Computed distance to the site's neighbours and change in volume per atom for point defects in crystals that contain tellurium

All entries are calculated values: the distance to the site's neighbours and change in volume per atom of 9 point defects in crystals that contain tellurium, computed with GFN1-xTB using tblite.

| crystal | crystal structure | defect | mean distance to neighbours (Å) | change in volume (%) |
|---|---|---|---|---|
| BeTe | wurtzite | 25% Bi | 2.5131 | 2.881 |
| Mo4TeSe5S2 | P3m1 | 6.67% Cl | 2.9062 | 0.688 |
| Bi4TeSe | P-3m1 | 25% Br | 3.2899 | 0.668 |
| W4TeS7 | P3m1 | P-doped, cell of 36 atoms | 2.4787 | −0.644 |
| WMo3TeSe7 | Cm | S-doped, cell of 24 atoms | 2.4637 | −0.810 |
| Be4Te3Se | P-43m | As-doped, cell of 32 atoms | 2.2641 | −1.679 |
| CdPb3Te4 | R-3m | Ag-doped, cell of 32 atoms | 2.9680 | −2.047 |
| Mo3TeSe4S | Cm | Sb-doped, cell of 27 atoms | 2.7527 | −2.240 |
| Mo4TeSe4S3 | Cm | As-doped, cell of 24 atoms | 2.6051 | −2.911 |

With 3.2899 Å, Bi4TeSe with 25% Br has the largest distance to the site's neighbours of all entries, whereas the distance to the site's neighbours of As-doped Be4Te3Se, 2.2641 Å, is the smallest. No clear relation between distance to the site's neighbours and change in volume per atom is apparent in this table. Although the distance to the site's neighbours of BeTe with 25% Bi, 2.5131 Å, is almost equal to that of P-doped W4TeS7, 2.4787 Å, their changes in volume per atom differ clearly, at 2.881 % and −0.644 %.